We calculated the ionisation energy, band gap and electron affinity of 11 films that contain germanium with PBEsol. The calculations used CP2K. The table gives the results. Before these calculations, all structures had been relaxed with PBE.

```
crystal          crystal structure             film  ionisation energy (eV)  band gap (eV)  electron affinity (eV)
GePb3C2(11-20)                P3m1            4.0 Å                     4.7          0.509                    4.15
HfGeO4(010)                   Cmmm            6.7 Å                     7.6          1.855                    5.73
Si2GeN4(010)                P2_1/m            6.0 Å                     6.4          1.515                    4.84
Sc2GeTe3Se(010)               Imm2            8.8 Å                     4.5          0.458                    4.02
Si2Ge3Sn(11-20)               P3m1  8.2 Å, H-capped                     4.2          1.066                    3.18
Si4GeSn(100)                  Imm2  8.1 Å, H-capped                     4.4          0.851                    3.59
Ge3Sn(11-20)                   R3m  8.5 Å, H-capped                     4.5          0.609                    3.85
SiGeO4(010)                     Cc           13.3 Å                     6.8          1.244                    5.60
Si4GeC3(010)                    Cm            8.1 Å                     4.9          0.535                    4.38
Sc2GeTe4(100)                I-4m2            5.9 Å                     5.1          0.752                    4.37
ZnGeN2(11-20)                  R3m            4.8 Å                     5.6          0.524                    5.11
```

- Crystals with a higher ionisation energy tend to have a larger electron affinity.
- An exception is Si2GeN4(010). Its ionisation energy of 6.4 eV is higher than the 5.6 eV of ZnGeN2(11-20). Its electron affinity of 4.84 eV is smaller than the 5.11 eV of ZnGeN2(11-20).
- For ionisation energy, HfGeO4(010) stands at the top with 7.6 eV. Si2Ge3Sn(11-20) stands at the bottom with 4.2 eV.
- The mean ionisation energy is 4.4 eV among the 3 crystals that contain tin and 5.7 eV among the remaining ones.